## The electron affinity and band gap of films with (11-20) faces

None of the numbers below were measured. The electron affinity and band gap of these 9 films with (11-20) faces were calculated with LDA in SIESTA 5.4.2. Before these calculations, the structures had been relaxed with PBE.

| crystal | crystal structure | film | electron affinity (eV) | band gap (eV) |
|---|---|---|---|---|
| Ga2AsP(11-20) | R3m | 6.0 Å | 4.9 | 0.36 |
| In5AsP4(11-20) | R3m | 6.4 Å | 4.7 | 0.64 |
| Ga3SbAsP(11-20) | P3m1 | 8.2 Å | 4.0 | 0.94 |
| GaInAs2(11-20) | R3m | 4.2 Å | 3.8 | 1.56 |
| NaS(11-20) | P6_3/mmc | 4.5 Å | 2.1 | 1.70 |
| Ga2In3AsP4(11-20) | R3m | 4.1 Å | 3.7 | 1.80 |
| GaAlN2(11-20) | P3m1 | 7.9 Å | 3.8 | 2.07 |
| ZnTe(11-20) | wurtzite | 8.7 Å | 3.5 | 2.10 |
| AlGaAsN(11-20) | R3m | 3.5 Å | 3.4 | 2.13 |

No crystal in the table exceeds the band gap of AlGaAsN(11-20), at 2.13 eV, and none falls below that of Ga2AsP(11-20), at 0.36 eV. Look down the table and a trend appears: crystals whose electron affinity is larger usually have a band gap that is smaller. GaAlN2(11-20) and NaS(11-20) go against this trend. GaAlN2(11-20) has the larger electron affinity (3.8 eV against 2.1 eV), yet its band gap is larger, at 2.07 eV against 1.70 eV. The 4 crystals that contain phosphorus have a mean band gap of 0.94 eV, compared with 1.91 eV for the rest.